14 crystals of space group Fmmm that contain molybdenum. Columns: lattice parameter a and density. Values calculated with PET-MAD-S 1.6, run in UPET.

```
crystal    a (Å)  density (g/cm³)
NbMo2      3.178            9.586
WMo4       3.161           11.893
WMo6       3.160           11.373
TaMo6      3.172           11.169
NbW2Mo2    3.182           13.293
Ta2Mo      3.236           14.720
TaMo4      3.176           11.600
NbMo4      3.173            9.779
W3Mo2      3.165           15.526
W4Mo       3.166           17.351
W3Mo2Si10  4.528            8.520
W2Mo       3.162           16.147
AgMo4      3.155           10.140
W2Mo3      3.163           13.710
```

Checked lattice parameter a against density: no clear connection in these data.